The volume per atom and density of states near the Fermi level of crystals of space group P6_3/mmc that contain nitrogen, as calculated

Here are 14 crystals of space group P6_3/mmc that contain nitrogen with their volume per atom and density of states near the Fermi level, calculated with PBEsol using Quantum ESPRESSO.

<table>
<tr><th>crystal</th><th>volume per atom (Å³)</th><th>DOS within 0.2 eV of the Fermi level (states/eV per atom)</th></tr>
<tr><td>MnBeN2</td><td>7.03</td><td>0.368</td></tr>
<tr><td>CrN</td><td>7.81</td><td>0.666</td></tr>
<tr><td>BeReN2</td><td>8.16</td><td>0.507</td></tr>
<tr><td>MoN</td><td>9.79</td><td>0.376</td></tr>
<tr><td>WN</td><td>10.00</td><td>0.308</td></tr>
<tr><td>GaCN2</td><td>10.75</td><td>0.154</td></tr>
<tr><td>GaSiN2</td><td>11.24</td><td>0.415</td></tr>
<tr><td>VMo2N</td><td>12.63</td><td>0.781</td></tr>
<tr><td>AlW2N</td><td>12.65</td><td>0.500</td></tr>
<tr><td>WMo2N</td><td>12.94</td><td>0.680</td></tr>
<tr><td>Ti2InN</td><td>14.01</td><td>0.563</td></tr>
<tr><td>Zr2AlN</td><td>16.07</td><td>0.378</td></tr>
<tr><td>SnCN2</td><td>16.08</td><td>0.058</td></tr>
<tr><td>Ba3LiN</td><td>38.81</td><td>0.779</td></tr>
</table>

Ba3LiN has the largest volume per atom in the table, at 38.81 Å³, and MnBeN2 the smallest, at 7.03 Å³. As far as this table goes, knowing the volume per atom tells you little about the density of states near the Fermi level. With 16.07 Å³ for Zr2AlN and 16.08 Å³ for SnCN2, the volume per atom is close, but the density of states near the Fermi level comes out at 0.378 states/eV per atom and 0.058 states/eV per atom respectively. With one element moving down its group, as in CrN 7.81 Å³, MoN 9.79 Å³, WN 10.00 Å³, the volume per atom rises throughout.